Computed change in volume per atom, maximum atomic spin moment and distance to the site's neighbours for point defects in crystals that contain selenium

For 7 point defects in crystals that contain selenium I computed the change in volume per atom, maximum atomic spin moment and distance to the site's neighbours with rVV10. The calculations were carried out in the unnamed code, and the table summarizes the results.

```
crystal     crystal structure                      defect  change in volume (%)  max. spin moment of an atom (μB)  mean distance to neighbours (Å)
WMo3Te6Se2               P3m1  Sb-doped, cell of 48 atoms                 1.917                             0.096                             2.90
WMoSe4                  P-6m2  Fe-doped, cell of 24 atoms                -0.248                             1.981                             2.50
TiSe2               CdI2 type   V-doped, cell of 27 atoms                -0.686                             1.199                             2.56
NbWSe4                  P-6m2  Fe-doped, cell of 24 atoms                -0.722                             1.649                             2.51
HfSe2               CdI2 type  Re-doped, cell of 54 atoms                -0.802                             1.864                             2.62
VWTe2Se2                P-6m2   S-doped, cell of 24 atoms                -0.835                             0.857                             2.47
GeSe                     Pnma                    6.25% Nb                -1.042                             1.688                             2.68
```

I see no systematic connection between the distance to the site's neighbours and the maximum atomic spin moment in these data. The distance to the site's neighbours ranges from 2.47 Å for S-doped VWTe2Se2 to 2.90 Å for Sb-doped WMo3Te6Se2.